This table gives 9 crystals of space group P2/m and their Fermi velocity, volume per atom and density. All values come from PBEsol calculations run in VASP.

```
crystal	mean Fermi velocity (×10⁵ m/s)	volume per atom (Å³)	density (g/cm³)
Al2CuRh	6.943	13.5	6.8
MnFe2Co	2.225	10.8	8.7
Fe2CoNi	2.613	10.8	8.8
MnFeCoNi	2.359	10.4	9.2
FeCo2Pd	3.033	11.8	9.8
NiIrRu2	3.868	12.9	14.6
Ta3Ag	3.695	17.4	15.5
AgAuPt2	6.227	15.7	18.3
TaW3	7.792	16.1	18.9
```

Crystals with a higher Fermi velocity mostly have a larger volume per atom as well. Al2CuRh and Ta3Ag are an exception. Al2CuRh has the higher Fermi velocity (6.943 ×10⁵ m/s against 3.695 ×10⁵ m/s). Yet its volume per atom is smaller, at 13.5 Å³ against 17.4 Å³. The table holds 4 crystals that contain iron. The mean volume per atom is 11.0 Å³ for these and 15.1 Å³ for the rest. Among these crystals, the volume per atom is largest for Ta3Ag and smallest for MnFeCoNi. The values are 17.4 Å³ and 10.4 Å³.